Fermi velocity, mean nearest-neighbour distance and density of states near the Fermi level of crystals that contain tellurium

The table below lists the Fermi velocity, mean nearest-neighbour distance and density of states near the Fermi level of 7 crystals that contain tellurium, calculated with MS2 in GPAW 26.7.0.

```
crystal,structure,mean Fermi velocity (×10⁵ m/s),mean nearest-neighbour distance (Å),DOS within 0.2 eV of the Fermi level (states/eV per atom)
PdTe,zinc blende,7.70,2.5699,0.777
ZnTe,rock salt,6.90,2.8160,0.469
PdTe,NiAs type,5.92,2.7755,0.499
Cu2TeSe,P-6m2,6.70,2.5977,0.512
AgTe,zinc blende,6.15,2.6801,0.788
Mn2TeSe,P4/mmm,5.33,2.7942,0.297
PdTe,rock salt,9.91,2.7487,0.575
```

Crystals with a higher density of states near the Fermi level mostly have a smaller mean nearest-neighbour distance. It does not hold for ZnTe and Mn2TeSe. Here the crystal with the higher density of states near the Fermi level, ZnTe (0.469 states/eV per atom against 0.297 states/eV per atom), is also the one whose mean nearest-neighbour distance is larger (2.8160 Å against 2.7942 Å). The largest mean nearest-neighbour distance belongs to ZnTe, and the smallest to PdTe (zinc blende).